**Crystals of space group Pm: mean nearest-neighbour distance and density**

Below, the table shows the mean nearest-neighbour distance and density of 11 crystals of space group Pm, as we calculate them with PET-MAD-S 1.6+D3(BJ) in UPET 0.3.1.

```
crystal      mean nearest-neighbour distance (Å)  density (g/cm³)
As4Se3SI4                                  2.575              5.2
TaVSe5                                     2.347              5.5
Al10SbAsP8                                 2.375              2.8
TaSbO5                                     1.918              6.7
Al5GaSb3As3                                2.521              4.3
W4SeS7                                     2.415              7.9
Sb4Se3SI4                                  2.768              5.6
Zn4Se3S                                    2.385              5.1
LaBrCl2                                    2.972              4.3
NbAlAs2Br2                                 2.502              4.8
Bi4Se3SI4                                  2.868              6.9
```

LaBrCl2 has the largest mean nearest-neighbour distance in the table (2.972 Å), and TaSbO5 has the smallest mean nearest-neighbour distance (1.918 Å). We find no clear connection between the density and the mean nearest-neighbour distance of these crystals. We see a steady rise of the mean nearest-neighbour distance along As4Se3SI4 2.575 Å, Sb4Se3SI4 2.768 Å, Bi4Se3SI4 2.868 Å, where each step swaps one element for the next heavier member of its group.

Calculations of this kind do not show whether all of these crystals can be made, and some of them exist only on paper.